# Crystals of space group Amm2 compared by formation energy, density of states near the Fermi level and mean nearest-neighbour distance

Below are 11 crystals of space group Amm2. Their formation energy, density of states near the Fermi level and mean nearest-neighbour distance were calculated using r2SCAN as implemented in the unnamed plane-wave code. The mean atomic mass column is derived from the formula and is not a result of the runs.

| crystal | formation energy (eV/atom) | DOS within 0.2 eV of the Fermi level (states/eV per atom) | mean nearest-neighbour distance (Å) | mean atomic mass (u) |
|---|---|---|---|---|
| La2ZnSi | -0.58 | 0.82 | 2.8721 | 93 |
| InAlSb2 | 0.02 | 0.42 | 2.8593 | 96 |
| Y2AlRe2Sb | -0.33 | 0.64 | 2.7307 | 116 |
| GaCu4Ag2Sn | 0.05 | 0.25 | 2.5993 | 82 |
| V2Si3Ge | -0.29 | 0.40 | 2.5591 | 43 |
| TiNbSi4 | -0.48 | 0.39 | 2.5049 | 42 |
| TaNb2C3 | -0.27 | 0.77 | 2.2640 | 67 |
| NbW2CN2 | -0.50 | 0.34 | 2.1824 | 83 |
| Ta3V2N5 | -1.29 | 0.07 | 2.1528 | 71 |
| V6BC3 | -0.57 | 0.48 | 2.0865 | 35 |
| TiWO5 | -2.62 | 0.05 | 1.8747 | 45 |

- The mean nearest-neighbour distance ranges from 1.8747 Å for TiWO5 to 2.8721 Å for La2ZnSi.
- Crystals with a higher mean atomic mass tend to have a larger mean nearest-neighbour distance as well.
- Not every pair fits. NbW2CN2 has a mean atomic mass of 83 u and V2Si3Ge one of 43 u, yet the mean nearest-neighbour distance of NbW2CN2 (2.1824 Å) is smaller than that of V2Si3Ge (2.5591 Å).